### Calculated density of states at the Fermi level and Fermi velocity for crystals of two elements

This table gives computed density of states at the Fermi level and Fermi velocity for 6 crystals of two elements. The calculations used RPBE as implemented in Elk 10.4.9. Before computing these properties, we relaxed each structure with PBE. We list the mean atomic mass for reference. It derives from the formula, not from the calculations.

```
crystal  structure  mean atomic mass (u)  DOS at the Fermi level (states/eV per atom)  mean Fermi velocity (×10⁵ m/s)
SiPb     rock salt                 117.6                                        0.611                           13.03
InCd          R-3m                 113.6                                        0.425                           15.56
SiSn     rock salt                  73.4                                        0.547                           12.58
InSi     rock salt                  71.5                                        0.514                           11.98
SiGe     rock salt                  50.4                                        0.465                           13.77
TiSi     rock salt                  38.0                                        0.276                            3.25
```

The density of states at the Fermi level spans from 0.276 states/eV per atom for TiSi to 0.611 states/eV per atom for SiPb. A higher density of states at the Fermi level usually goes with a higher mean atomic mass in this set. An exception appears for InSi and InCd. Their densities of states at the Fermi level are 0.514 states/eV per atom and 0.425 states/eV per atom, so the density of states at the Fermi level of InSi is higher. Their mean atomic masses are 71.5 u and 113.6 u, so the mean atomic mass of InSi is lower. Along the series SiGe 0.465 states/eV per atom, SiSn 0.547 states/eV per atom, SiPb 0.611 states/eV per atom, one element moves down its group. The density of states at the Fermi level rises at each step.